Calculated with PBEsol in FLEUR, the band gaps of 7 crystals that contain selenium are collected in the table below. Mean atomic masses in the table follow directly from the formulas and are not results of the calculations.

```
crystal           mean atomic mass (u)  band gap (eV)
BiTeSe (C2/m)                    138.5           0.00
ZrSnSe4 (Cmmm)                    87.6           0.00
Ge2SeS (P4/mmm)                   64.1           0.00
ZnCd3Te2Se2 (Pm)                 102.0           0.38
ZnIn2Se4 (P-42m)                  87.3           0.88
Zn3SeS2 (I-4m2)                   56.5           1.71
Cs2SeBr6 (Fm-3m)                  91.6           1.74
```

The mean atomic mass gives no clear indication of the band gap here. ZrSnSe4 and ZnIn2Se4 have nearly the same mean atomic mass (87.6 u and 87.3 u) but clearly different band gaps: 0.00 eV and 0.88 eV. The band gaps here come from PBEsol, which usually gives values smaller than measured.